The following table gives the ionisation energy, electron affinity and band gap for 9 films with (001) faces. Every entry is the result of a PBEsol calculation performed with Quantum ESPRESSO.

| crystal | crystal structure | film | ionisation energy (eV) | electron affinity (eV) | band gap (eV) |
|---|---|---|---|---|---|
| SiO2(001) | – | 9 Å, O at the surface | 8.074 | 4.40 | 3.67 |
| WPbO4(001) | I4_1/a | 14.9 Å | 7.079 | 4.03 | 3.05 |
| Sn(001) | diamond | 6.5 Å, H-capped | 5.033 | 3.88 | 1.16 |
| ZrTiO4(001) | P2/c | 12.7 Å | 6.144 | 3.87 | 2.28 |
| Li3AgHN(001) | – | 10 Å, Ag at the surface | 4.804 | 3.67 | 1.13 |
| Li2TiF6(001) | P4_2/mnm | 13.4 Å | 8.339 | 3.62 | 4.72 |
| TaAlO4(001) | C2/m | 18.5 Å | 6.906 | 3.09 | 3.81 |
| ZrHfO4(001) | P2_1/c | 10.7 Å | 6.580 | 2.98 | 3.60 |
| KCl(001) | – | 12 Å, K at the surface | 6.250 | 1.21 | 5.04 |

The band gap ranges from 1.13 eV for Li3AgHN(001) to 5.04 eV for KCl(001). By and large, band gap and ionisation energy move in the same direction in this table. A counterexample: KCl(001) (band gap 5.04 eV, ionisation energy 6.250 eV) and SiO2(001) (band gap 3.67 eV, ionisation energy 8.074 eV). The band gap of KCl(001) is larger, yet its ionisation energy is lower.